Data set: density of states near the Fermi level, change in volume per atom, distance to the site's neighbours and substitution energy of barium-doped crystals

This data set contains 11 barium-doped crystals. For each, Quantum ESPRESSO 7.5 with PBEsol provides the calculated density of states near the Fermi level, change in volume per atom, distance to the site's neighbours and substitution energy.

<table>
<tr><th>crystal</th><th>crystal structure</th><th>defect</th><th>DOS within 0.4 eV of the Fermi level (states/eV per atom)</th><th>change in volume (%)</th><th>mean distance to neighbours (Å)</th><th>substitution energy (eV)</th></tr>
<tr><td>LaC2</td><td>I4/mmm</td><td>Ba-doped, cell of 24 atoms</td><td>0.3</td><td>3.25</td><td>2.905</td><td>1.48</td></tr>
<tr><td>RbAgF3</td><td>I4/mcm</td><td>Ba-doped, cell of 30 atoms</td><td>0.3</td><td>1.41</td><td>2.964</td><td>-3.72</td></tr>
<tr><td>LaB6</td><td>Pm-3m</td><td>Ba-doped, cell of 56 atoms</td><td>0.1</td><td>0.94</td><td>3.058</td><td>0.92</td></tr>
<tr><td>LaVGe3</td><td>P6_3/mmc</td><td>Ba-doped, cell of 30 atoms</td><td>0.4</td><td>1.20</td><td>3.192</td><td>1.11</td></tr>
<tr><td>CaPtSi3</td><td>I4mm</td><td>Ba-doped, cell of 25 atoms</td><td>0.3</td><td>2.31</td><td>3.286</td><td>0.27</td></tr>
<tr><td>SrPd5</td><td>P6/mmm</td><td>Ba-doped, cell of 36 atoms</td><td>0.8</td><td>0.62</td><td>3.365</td><td>0.20</td></tr>
<tr><td>LaPt5</td><td>P6/mmm</td><td>Ba-doped, cell of 36 atoms</td><td>0.6</td><td>0.57</td><td>3.378</td><td>1.67</td></tr>
<tr><td>SrPd2As2</td><td>I4/mmm</td><td>Ba-doped, cell of 25 atoms</td><td>0.4</td><td>1.31</td><td>3.383</td><td>0.12</td></tr>
<tr><td>SrCd</td><td>CsCl type</td><td>Ba-doped, cell of 32 atoms</td><td>0.7</td><td>0.96</td><td>3.504</td><td>0.04</td></tr>
<tr><td>CaLi2</td><td>cubic Laves</td><td>Ba-doped, cell of 24 atoms</td><td>0.8</td><td>2.64</td><td>3.743</td><td>0.22</td></tr>
<tr><td>SrTl</td><td>P4/mmm</td><td>Ba-doped, +2.4% biaxial strain in the (001) plane, cell of 32 atoms</td><td>0.6</td><td>0.66</td><td>3.786</td><td>0.06</td></tr>
</table>

In most cases, a crystal whose density of states near the Fermi level is higher also has a larger distance to the site's neighbours. Ba-doped SrPd5 breaks the pattern relative to Ba-doped SrTl. Its density of states near the Fermi level is higher (0.8 states/eV per atom against 0.6 states/eV per atom), while its distance to the site's neighbours is smaller (3.365 Å against 3.786 Å). Ba-doped SrTl has the largest distance to the site's neighbours in the table, at 3.786 Å, and Ba-doped LaC2 has the smallest, at 2.905 Å. The data set treats every defect as neutral and takes the pure elements as the source and sink of exchanged atoms.